### Volume per atom, minimum direct gap and effective electron mass in crystals that contain tellurium

This entry collects volume per atom, minimum direct gap and effective electron mass for 17 crystals that contain tellurium. None of the values is measured: I calculated all of them in VASP with r2SCAN.

\begin{tabular}{lrrrr}
\hline
crystal & structure & volume per atom (Å³) & minimum direct gap (eV) & electron mass (mₑ) \\
\hline
Rb2Te & antifluorite & 52.23 & 2.5 & 0.317 \\
Mg3Hg2Te5 & I-4m2 & 34.45 & 1.0 & 0.134 \\
ZnCdHg2Te4 & Pmm2 & 33.58 & 0.4 & 0.033 \\
ZnCd3Te4 & Cm & 33.53 & 1.2 & 0.099 \\
Ga7Te10 & R32 & 32.55 & 1.2 & 0.746 \\
Sn2TeS3 & C2 & 32.24 & 1.9 & 0.351 \\
Cd2HgTe2S & Imm2 & 31.92 & 0.5 & 0.055 \\
MgZn2CdTe4 & P-4m2 & 31.45 & 1.7 & 0.131 \\
GaIn3Te2Se2 & C2 & 30.62 & 0.5 & 0.506 \\
Mg2AlCuTe4 & I-42m & 30.48 & 1.9 & 0.178 \\
Ca3SiTe & P-6m2 & 30.39 & 0.7 & 0.346 \\
Zn2SnTe2Se & Cm & 30.11 & 1.0 & 0.450 \\
MgAlInTe2S2 & C2 & 29.17 & 2.0 & 0.277 \\
Zn3PbTe2Se2 & Pm & 28.86 & 1.4 & 0.298 \\
Ga2TeSe2 & P1 & 27.61 & 1.6 & 0.179 \\
Mg2Zn3TeS4 & R3m & 22.55 & 0.7 & 0.209 \\
TiRuTe & half-Heusler & 18.97 & 1.6 & 0.646 \\
\hline
\end{tabular}

Of the crystals listed, Rb2Te has the largest minimum direct gap, 2.5 eV, and ZnCdHg2Te4 the smallest, 0.4 eV. I find no clear connection between minimum direct gap and effective electron mass among these crystals. Taking only the 3 crystals that contain mercury, I get a mean minimum direct gap of 0.6 eV. For the rest the mean is 1.4 eV.